# Computed volume per atom and formation energy for crystals of four elements

Calculations with WC, carried out in SIESTA, provide the volume per atom and formation energy of the 12 crystals of four elements listed below.

```
crystal,volume per atom (Å³),formation energy (eV/atom)
HfTiCN (Pm),10.92,-1.5766
Y2SiGeO7 (Cm),13.50,-2.9461
AlGaAsN (P3m1),16.37,-0.4646
Ca3Ag3Sb2As (P-62m),23.22,-0.7708
Ni3AgSn2Sb (Cm),17.13,-0.0837
AlCuAgPd (F-43m),14.20,-0.3322
ScAlGa2O6 (C2/m),10.20,-2.5455
CaMgAsI (Pmm2),35.70,-0.9938
Sc2AlGaO6 (Cm),11.03,-3.0867
Mg4In8Sb3As (Cm),25.50,-0.0917
TiTaPb2O6 (P4/mmm),12.75,-2.3932
ScInCu2O4 (P-3m1),13.22,-1.8539
```

The volume per atom ranges from 10.20 Å³ for ScAlGa2O6 to 35.70 Å³ for CaMgAsI. A tendency is apparent: where the formation energy is higher, the volume per atom is usually larger as well. One exception is HfTiCN, compared with Y2SiGeO7. Although the formation energy of HfTiCN is higher (−1.5766 eV/atom against −2.9461 eV/atom), its volume per atom (10.92 Å³) is smaller than that of Y2SiGeO7 (13.50 Å³). A further exception concerns Ni3AgSn2Sb and CaMgAsI: Ni3AgSn2Sb has the higher formation energy (−0.0837 eV/atom against −0.9938 eV/atom), yet its volume per atom (17.13 Å³) is smaller than that of CaMgAsI (35.70 Å³). Averaged over the 4 crystals that contain arsenic, the volume per atom is 25.20 Å³. For the others, the average is 12.87 Å³.